**Calculated surface energy and work function for films that contain silicon**

For 12 films that contain silicon, surface energy and work function were calculated with PBE, using GPAW 26.7.0. The table gives the results.

| crystal | crystal structure | film | surface energy (J/m²) | work function (eV) |
|---|---|---|---|---|
| CoCuSi2(010) | Pmc2_1 | 11.5 Å | 1.58 | 3.99 |
| NiSi(001) | Pnma | 8.5 Å | 1.90 | 4.54 |
| HfCoSi(110) | half-Heusler | 4.1 Å | 1.79 | 3.47 |
| TiSi2(010) | Fddd | 4.1 Å | 1.88 | 4.43 |
| CoNiSi2(100) | P2_1 | 13.4 Å | 1.75 | 4.94 |
| NbSiAs(100) | P4/nmm | 8.8 Å | 1.84 | 4.50 |
| Mn2GaSi(100) | Pmn2_1 | 7.7 Å | 1.26 | 4.51 |
| PdSi(010) | Pnma | 6.9 Å | 1.30 | 4.60 |
| Ba3Al3SiGe2(10-10) | R32 | 6.6 Å | 0.72 | 3.18 |
| HfTiSi4(001) | P2/c | 12.2 Å | 1.75 | 4.65 |
| WMoSi4(100) | C2/m | 11.8 Å | 2.40 | 4.49 |
| ZrSi(001) | Cmcm | 5.7 Å | 1.76 | 3.79 |

The work function ranges from 3.18 eV for Ba3Al3SiGe2(10-10) to 4.94 eV for CoNiSi2(100). No clear link between surface energy and work function appears here. Similar surface energy does not mean similar work function. For CoNiSi2(100) and ZrSi(001), the surface energy is 1.75 J/m² and 1.76 J/m², the work function 4.94 eV and 3.79 eV.